**Calculated densities of states near the Fermi level of crystals of space group Pm-3m that contain nitrogen**

Calculations with r2SCAN in VASP provided the densities of states near the Fermi level of 13 crystals of space group Pm-3m that contain nitrogen, which are summarized in the table below. Structural relaxation had been done separately, with PBEsol, prior to the calculations reported here. Unlike the other columns, the mean atomic mass is taken from the formula and not from the calculations.

| crystal | DOS within 0.2 eV of the Fermi level (states/eV per atom) | mean atomic mass (u) |
|---|---|---|
| ZrNb3N4 | 0.43 | 53.2 |
| Ni4N | 1.28 | 49.8 |
| V4C3N | 0.57 | 31.7 |
| ZrTi3N4 | 0.41 | 36.4 |
| ZrHf3N4 | 0.30 | 85.3 |
| La3YN | 0.91 | 103.9 |
| Hf3InN4 | 0.26 | 88.3 |
| TiNb3N4 | 0.46 | 47.8 |
| GaNi3N | 0.32 | 52.0 |
| La3ScN | 0.99 | 95.1 |
| La3GaN4 | 0.30 | 67.8 |
| HfIn3N4 | 0.27 | 72.4 |
| HfTi3N4 | 0.40 | 47.3 |

The density of states near the Fermi level ranges from 0.26 states/eV per atom for Hf3InN4 to 1.28 states/eV per atom for Ni4N. No clear connection between the density of states near the Fermi level and the mean atomic mass can be seen in these data. The 4 crystals that contain hafnium have a mean density of states near the Fermi level of 0.31 states/eV per atom, the others one of 0.63 states/eV per atom.